This table gives calculated mean nearest-neighbour distance, density of states near the Fermi level, surface energy and work function for 11 films that contain cobalt. The method is PBE, and the program is VASP 6.6.1.

```
crystal         crystal structure    film  mean nearest-neighbour distance (Å)  DOS within 0.2 eV of the Fermi level (states/eV per atom)  surface energy (J/m²)  work function (eV)
CoNiSi4(100)                 C2/m  18.7 Å                                 2.30                                                       0.21                    1.2                4.90
CoAuAs2S2(100)               P2_1  17.6 Å                                 2.35                                                       0.52                    0.4                4.88
CoAuSi4(11-20)               R-3m   7.8 Å                                 2.32                                                       0.42                    1.0                4.87
AlCo(110)               CsCl type  12.1 Å                                 2.44                                                       0.55                    2.1                4.85
CoIrSi4(11-20)               R-3m   3.9 Å                                 2.29                                                       0.47                    1.4                4.84
Fe2CoAu(110)                 Pmmm   8.7 Å                                 2.49                                                       0.97                    1.5                4.82
CoAgAs2(11-20)              P-3m1   3.8 Å                                 2.37                                                       0.77                    0.5                4.62
HfCo2Si2(100)              I4/mmm   7.5 Å                                 2.34                                                       0.99                    2.6                4.58
CoCuSi2(100)               Pmn2_1  10.2 Å                                 2.26                                                       0.46                    1.6                4.55
ZrCoP2(100)                P4/nmm   7.2 Å                                 2.38                                                       0.75                    1.6                4.51
Al2CoNi2(010)                Imm2   3.5 Å                                 2.39                                                       1.16                    1.9                4.46
```

There is a tendency for the density of states near the Fermi level to be higher in crystals whose mean nearest-neighbour distance is larger. The tendency does not hold for AlCo(110) and HfCo2Si2(100). The mean nearest-neighbour distance of AlCo(110) is larger (2.44 Å against 2.34 Å), but its density of states near the Fermi level is lower (0.55 states/eV per atom against 0.99 states/eV per atom). The mean nearest-neighbour distance ranges from 2.26 Å for CoCuSi2(100) to 2.49 Å for Fe2CoAu(110).